## Hafnium vacancies: calculated maximum shift of a host atom, defect formation energy and outward shift of the neighbours

Listed below are 10 hafnium vacancies together with their maximum shift of a host atom, defect formation energy and outward shift of the neighbours. These quantities were computed at the r2SCAN+D3(BJ) level, and VASP was used for all calculations.

<table>
<tr><th>crystal</th><th>crystal structure</th><th>defect</th><th>max. shift of a host atom (Å)</th><th>defect formation energy (eV)</th><th>mean outward shift of neighbours (Å)</th></tr>
<tr><td>HfTeS2</td><td>P2_1/m</td><td>Hf vacancy, cell of 31 atoms</td><td>0.467</td><td>6.765</td><td>0.08</td></tr>
<tr><td>HfS2</td><td>CdI2 type</td><td>Hf vacancy, cell of 26 atoms</td><td>0.975</td><td>8.508</td><td>0.18</td></tr>
<tr><td>HfTiSe4</td><td>P-3m1</td><td>Hf vacancy, cell of 23 atoms</td><td>0.034</td><td>7.788</td><td>0.00</td></tr>
<tr><td>HfSnSe3S</td><td>P3m1</td><td>Hf vacancy, cell of 23 atoms</td><td>0.080</td><td>8.047</td><td>−0.03</td></tr>
<tr><td>Hf2TeSe2S</td><td>P3m1</td><td>Hf vacancy (next to 3 Se and 3 Te), cell of 23 atoms</td><td>0.419</td><td>5.097</td><td>0.10</td></tr>
<tr><td>HfNbS4</td><td>P-3m1</td><td>Hf vacancy, cell of 23 atoms</td><td>0.037</td><td>9.613</td><td>0.03</td></tr>
<tr><td>ZrHf3S8</td><td>C2/m</td><td>Hf vacancy (site 2 of 2), cell of 23 atoms</td><td>0.843</td><td>7.656</td><td>0.05</td></tr>
<tr><td>HfTe2</td><td>CdI2 type</td><td>Hf vacancy, cell of 26 atoms</td><td>0.054</td><td>4.883</td><td>0.01</td></tr>
<tr><td>ZrHfTeSe3</td><td>P3m1</td><td>Hf vacancy, cell of 23 atoms</td><td>0.445</td><td>5.208</td><td>0.12</td></tr>
<tr><td>HfTaSe4</td><td>P-3m1</td><td>Hf vacancy, cell of 23 atoms</td><td>0.024</td><td>7.352</td><td>0.00</td></tr>
</table>

In most cases, the maximum shift of a host atom is larger where the outward shift of the neighbours is larger. A deviation is observed for the Hf vacancy in Hf2TeSe2S compared with the Hf vacancy in ZrHf3S8. Its outward shift of the neighbours is larger (0.10 Å against 0.05 Å), but its maximum shift of a host atom (0.419 Å) is smaller than that of the Hf vacancy in ZrHf3S8 (0.843 Å).